# Point defects in crystals that contain tellurium: calculated distance to the site's neighbours and change in volume per atom

Calculations with PET-OMat-S in UPET provide the distance to the site's neighbours and change in volume per atom of the 13 point defects in crystals that contain tellurium compiled below.

| crystal | crystal structure | defect | mean distance to neighbours (Å) | change in volume (%) |
|---|---|---|---|---|
| MgZn3Te4 | P-43m | 16.7% Ga | 2.799 | 2.1 |
| Mg4TeO7 | F-43m | Al-doped, cell of 24 atoms | 1.782 | 1.1 |
| Cd4TeSeS2 | Pmm2 | Cl-doped, cell of 32 atoms | 2.860 | 0.6 |
| Cu2HgSiTe4 | I-42m | In-doped, cell of 32 atoms | 2.920 | 0.6 |
| SnPbTeSe | R3m | Br-doped, cell of 28 atoms | 3.325 | 0.4 |
| Ge2Sn4Te3Se3 | Pm | Bi-doped, cell of 24 atoms | 3.098 | 0.4 |
| CdHgTeS | P-4m2 | P-doped, cell of 32 atoms | 2.521 | -0.2 |
| CuAgHgGeTe4 | I-4 | Ga-doped, cell of 32 atoms | 2.670 | -0.3 |
| Ge2SnTe2Se | P3m1 | Ga-doped, cell of 24 atoms | 2.932 | -0.7 |
| Mg8TeSeS6 | Cm | 6.25% Al | 2.326 | -0.7 |
| HgCdTe2 | R3m | Au-doped, cell of 28 atoms | 2.753 | -1.3 |
| GeTe | R3m | Ti-doped, cell of 32 atoms | 2.936 | -1.6 |
| AlCdBiTe | R3m | P-doped, cell of 28 atoms | 2.487 | -2.9 |

With 2.1 %, MgZn3Te4 with 16.7% Ga shows the largest change in volume per atom of the crystals listed, whereas P-doped AlCdBiTe shows the smallest change in volume per atom, -2.9 %. No clear relation between distance to the site's neighbours and change in volume per atom is apparent in this table. With almost equal distance to the site's neighbours, 2.799 Å for MgZn3Te4 with 16.7% Ga and 2.753 Å for Au-doped HgCdTe2, the two crystals still differ markedly in change in volume per atom, at 2.1 % and -1.3 %.